Crystals that contain silicon: effective hole mass and band gap

Here are 6 crystals that contain silicon with their effective hole mass and band gap. The values come from RPBE calculations run in ABINIT 10.8.3. The crystal structures were relaxed beforehand with a different method, PBEsol.

| crystal | structure | hole mass (mₑ) | band gap (eV) |
|---|---|---|---|
| Si4Ge | R3m | 0.195 | 0.593 |
| SiSnC2 | P3m1 | 0.483 | 0.886 |
| SiC | P3m1 | 0.571 | 1.802 |
| MgZnSi2N4 | Pc | 1.172 | 3.574 |
| Si3N4 | P6_3/m | 1.051 | 4.413 |
| YScSi2O7 | C2 | 2.527 | 4.908 |

The largest band gap here belongs to YScSi2O7, at 4.908 eV. The smallest band gap belongs to Si4Ge, at 0.593 eV. Going up in band gap, the effective hole mass mostly goes up as well: a larger band gap tends to come with a larger effective hole mass. It doesn't hold for Si3N4 and MgZnSi2N4. With 4.413 eV against 3.574 eV, Si3N4 has the larger band gap of the two, yet its effective hole mass (1.051 mₑ) is smaller than that of MgZnSi2N4 (1.172 mₑ).

Band gaps calculated with RPBE are usually smaller than measured ones.